Table of electron affinity, band gap and ionisation energy for single layers

For 13 single layers, the electron affinity, band gap and ionisation energy given here were calculated with r2SCAN+D3(BJ), using GPAW 26.7.0. All structures used here had first been relaxed with PBEsol.

```
crystal    electron affinity (eV)  band gap (eV)  ionisation energy (eV)
MgCl2                        1.54          7.106                     8.6
Mg3BrCl5                     1.59          6.674                     8.3
Mg3Br4Cl2                    1.78          6.155                     7.9
Mg3Br5Cl                     1.82          5.900                     7.7
MgBr2                        1.89          5.832                     7.7
PbO                          2.22          2.750                     5.0
SnO                          2.84          2.858                     5.7
AgI                          3.29          2.546                     5.8
Sb2Te3                       4.10          0.937                     5.0
GaInSeS                      4.26          1.873                     6.1
AgBr                         4.39          2.264                     6.7
Sb2Se3                       4.75          0.790                     5.5
AgCl                         4.78          2.331                     7.1
```

Crystals with a larger band gap mostly have a smaller electron affinity. Not every pair follows the pattern. For AgCl and Sb2Te3, the band gaps are 2.331 eV and 0.937 eV, so AgCl has the larger band gap, yet the electron affinities are 4.78 eV and 4.10 eV, and the electron affinity of AgCl is the larger one. Of all entries, Sb2Se3 has the smallest band gap at 0.790 eV, and MgCl2 the largest at 7.106 eV.